Calculated ionisation energy and effective hole mass for sheets that contain tellurium

Here, 8 sheets that contain tellurium are listed with their ionisation energy and effective hole mass. Each value was computed with PBEsol in Quantum ESPRESSO.

```
crystal     ionisation energy (eV)  hole mass (mₑ)
Sn4TeSeS2                    4.160           0.152
MoTeSe                       5.016           0.691
WMoTe4                       4.795           0.544
VReTe4                       4.774           1.122
Ge4TeSe3                     4.236           0.110
GeSnBi4Te8                   4.950           0.565
WTe2                         4.699           0.418
WTeSe                        4.823           0.442
```

The effective hole mass ranges from 0.110 mₑ for Ge4TeSe3 to 1.122 mₑ for VReTe4. Crystals with a larger effective hole mass tend to have a higher ionisation energy as well. This is a general trend and not a strict rule.

One exception can be seen when VReTe4 is compared with GeSnBi4Te8. VReTe4 has the larger effective hole mass, 1.122 mₑ against 0.565 mₑ. But its ionisation energy is lower, 4.774 eV against 4.950 eV. The mean effective hole mass differs between two groups. It is 0.349 mₑ for the 4 crystals that contain selenium. It is 0.662 mₑ for the others.